**Lattice parameter b, lattice parameter a and density for a set of crystals of space group Pmmm that contain sulfur**

Using CP2K with LDA, lattice parameter b, lattice parameter a and density were computed for 8 crystals of space group Pmmm that contain sulfur, and these values make up the table below.

```
crystal,b (Å),a (Å),density (g/cm³)
Ge3SnS4,5.408,3.81,4.898
Cd4TeSeS2,5.619,3.94,6.804
Pb4TeSe2S,6.082,4.26,8.618
Sn4TeSe2S,5.974,4.19,6.300
SnPb3TeSe2S,6.043,4.24,8.070
Sn2Pb2TeSe2S,6.029,4.22,7.472
Sn3PbTeSe2S,5.991,4.20,6.921
Cd4TeSe2S,5.679,3.94,7.083
```

- Reading down the column, Pb4TeSe2S has the largest lattice parameter b, 6.082 Å, and Ge3SnS4 the smallest, 5.408 Å.
- Lattice parameter b and lattice parameter a tend to move together here, a larger lattice parameter b mostly coming with a larger lattice parameter a.
- The 4 crystals that contain lead have a mean lattice parameter b of 6.036 Å. The others average 5.670 Å.

Since LDA usually gives volumes slightly below the measured ones, its densities are slightly too high.